# Films that contain oxygen: ionisation energy, minimum direct gap and electron affinity

Each of the 7 films that contain oxygen in the table was calculated with PBEsol in GPAW 26.7.0, and the columns give the ionisation energy, minimum direct gap and electron affinity that came out. Before these calculations, the structures had already been relaxed with LDA.

```
crystal,crystal structure,film,ionisation energy (eV),minimum direct gap (eV),electron affinity (eV)
Si2N2O(010),Cmc2_1,11.0 Å,6.36,3.3,3.1
ZrTiO4(100),I-4m2,5.8 Å,6.69,2.7,4.2
ZnCdO2(11-20),R3m,6.6 Å,5.74,0.9,4.8
GeO2(101),rutile,9.6 Å,7.36,1.1,6.3
HfO2(001),rutile,8.0 Å,5.16,3.3,1.9
TiO2(001),P4_2/mnm,7.3 Å,5.65,1.8,4.0
LiGaO2(11-20),R-3m,5.8 Å,5.94,2.6,3.3
```

Crystals with a larger minimum direct gap tend to have a smaller electron affinity, though this is not a strict rule. Compare ZrTiO4(100) with TiO2(001). Although ZrTiO4(100) has a larger minimum direct gap (2.7 eV versus 1.8 eV), its electron affinity is larger (4.2 eV versus 4.0 eV).